## Numerical results for films that contain silicon: electron affinity and minimum direct gap

Listed below are 6 films that contain silicon with their electron affinity and minimum direct gap, calculated in VASP 6.6.1 at the PBEsol level. The geometries had been relaxed with r2SCAN before the present calculations.

```json
[
  {"crystal": "CdSiSbN(11-20)", "crystal structure": "P3m1", "film": "3.9 Å", "electron affinity (eV)": 3.3, "minimum direct gap (eV)": 1.8},
  {"crystal": "Si2GeSn(11-20)", "crystal structure": "P3m1", "film": "6.2 Å, H-capped", "electron affinity (eV)": 3.3, "minimum direct gap (eV)": 2.3},
  {"crystal": "SrGaSiH(11-20)", "crystal structure": "P3m1", "film": "8.4 Å", "electron affinity (eV)": 3.4, "minimum direct gap (eV)": 0.7},
  {"crystal": "Si5Sn(11-20)", "crystal structure": "P3m1", "film": "8.0 Å, H-capped", "electron affinity (eV)": 3.6, "minimum direct gap (eV)": 1.1},
  {"crystal": "SiGe(110)", "crystal structure": "zinc blende", "film": "21.8 Å, H-capped", "electron affinity (eV)": 3.7, "minimum direct gap (eV)": 0.7},
  {"crystal": "SiGeO4(100)", "crystal structure": "Cmmm", "film": "12.3 Å", "electron affinity (eV)": 5.1, "minimum direct gap (eV)": 2.9}
]
```

The table shows no clear relation between the minimum direct gap and the electron affinity.